# Calculated band gap, electron affinity and ionisation energy of single layers

We calculated the band gap, electron affinity and ionisation energy for 10 single layers with LAK in VASP. The results are given in the table. Before these calculations, the crystal structures had been relaxed with PBEsol.

| crystal | band gap (eV) | electron affinity (eV) | ionisation energy (eV) |
|---|---|---|---|
| ZrHfSe2S2 | 0.949 | 5.157 | 6.11 |
| WMo3S8 | 1.967 | 4.136 | 6.10 |
| InBiBr6 | 3.635 | 3.814 | 7.45 |
| Pb2SO | 1.467 | 2.824 | 4.29 |
| ZrSnN2Cl2 | 2.031 | 5.361 | 7.39 |
| SiP | 2.467 | 3.683 | 6.15 |
| AlFeP2S6 | 0.584 | 3.688 | 4.27 |
| Pb4SO3 | 1.806 | 2.494 | 4.30 |
| ZnHgI4 | 1.406 | 4.755 | 6.16 |
| ZnCdF4 | 4.668 | 4.506 | 9.17 |

- On the whole, the ionisation energy was higher where the band gap was larger.
- This did not hold for WMo3S8 and ZnHgI4. Although the band gap was larger for WMo3S8 (1.967 eV) than for ZnHgI4 (1.406 eV), the ionisation energy of WMo3S8 (6.10 eV) was lower than that of ZnHgI4 (6.16 eV).
- We also recorded an exception for Pb2SO against ZrHfSe2S2. With band gap values of 1.467 eV and 0.949 eV, Pb2SO was the one with the larger band gap, but its ionisation energy (4.29 eV) was lower than that of ZrHfSe2S2 (6.11 eV).
- At one end of the range stood ZnCdF4, with an ionisation energy of 9.17 eV, the highest ionisation energy in the table. At the other end stood AlFeP2S6, with 4.27 eV.